The values of minimum direct gaps in the table come from rSCAN calculations in VASP 6.6.1 on 11 crystals that contain oxygen. Before these calculations, we relax the crystal structures with PBE. We derive the mean atomic mass from the formula, not from the calculations.

```
crystal,structure,mean atomic mass (u),minimum direct gap (eV)
Ag2PbO2,C2/c,90.99,1.9
LuGaO3,I4/mcm,58.54,4.4
NaLuO2,I4_1/amd,57.49,4.9
LuY3O6,R3,53.77,5.0
Sr2AlSbO6,Fm-3m,42.00,2.4
ScInO3,R3c,41.55,3.2
YScO3,cubic perovskite,36.37,2.8
YScO3,P2/m,36.37,4.4
Ca2TiSnO6,P4/mmm,34.27,2.8
Li2NbSbO6,R-3,32.45,3.5
Na3NbO8,I-42m,24.16,3.2
```

The minimum direct gap reaches its maximum for LuY3O6 (5.0 eV) and its minimum for Ag2PbO2 (1.9 eV). We find no clear link between the mean atomic mass and the minimum direct gap in this set. The mean minimum direct gap reaches 4.8 eV among the 3 crystals that contain lutetium and 3.0 eV among the rest.